We calculated the basal-plane Drude plasma energy and elastic constant C11 of 8 crystals that contain nitrogen with PBE, using VASP 6.6.1, and the results are listed below.

\begin{tabular}{lrrr}
\hline
crystal & structure & basal-plane Drude plasma energy (eV) & C11 (GPa) \\
\hline
Hf3CN2 & P-3m1 & 7.5 & 481 \\
ZrN & NiAs type & 3.5 & 472 \\
AlWN2 & P3m1 & 3.1 & 374 \\
Zr2CN & P4/mmm & 5.9 & 464 \\
NbMoCN & P3m1 & 3.5 & 495 \\
ZrCrN2 & P4/mmm & 6.1 & 436 \\
Nb2CN & P4/mmm & 8.3 & 526 \\
TiN & rock salt & 7.7 & 578 \\
\hline
\end{tabular}

On the whole, a higher elastic constant C11 goes with a higher basal-plane Drude plasma energy in this table. Expect some exceptions. The tendency does not hold for NbMoCN and ZrCrN2. The elastic constant C11 of NbMoCN is 495 GPa and that of ZrCrN2 is 436 GPa, but the basal-plane Drude plasma energy of NbMoCN (3.5 eV) is lower than that of ZrCrN2 (6.1 eV).

The highest elastic constant C11 in the table belongs to TiN (578 GPa). The lowest elastic constant C11 belongs to AlWN2 (374 GPa). ZrN and Zr2CN have nearly the same elastic constant C11 (472 GPa and 464 GPa), but their basal-plane Drude plasma energy differs clearly: 3.5 eV against 5.9 eV.